**Screening of crystals of three elements by effective electron mass and minimum direct gap**

This table brings together the effective electron mass and minimum direct gap of 10 crystals of three elements. The numbers come from calculations with r2SCAN in GPAW. The mean atomic mass in the table is not a calculated result but follows directly from each formula.

```
crystal,mean atomic mass (u),electron mass (mₑ),minimum direct gap (eV)
SrGe6N8 (Imm2),42.4,0.891,3.708
SnSiO4 (Imm2),35.1,0.710,3.582
ZnBe2Cl6 (C222),32.9,0.692,5.502
SnSiO4 (Cc),35.1,0.529,3.929
MgHfO3 (P4mm),50.2,0.423,3.024
Zn2As2O7 (C2/m),35.7,0.307,3.174
Na2Zn2O3 (P4_32_12),32.1,0.292,1.813
Al4Sb3As (I-42m),68.5,0.248,1.430
CaHfN2 (I4_1/amd),61.6,0.189,0.549
ZnHgS2 (Cm),82.5,0.122,0.927
```

There is a general tendency for a larger minimum direct gap to come with a larger effective electron mass, with some exceptions. Compare SrGe6N8 with ZnBe2Cl6: the effective electron mass is larger for SrGe6N8 (0.891 mₑ against 0.692 mₑ), while the minimum direct gap is smaller (3.708 eV against 5.502 eV).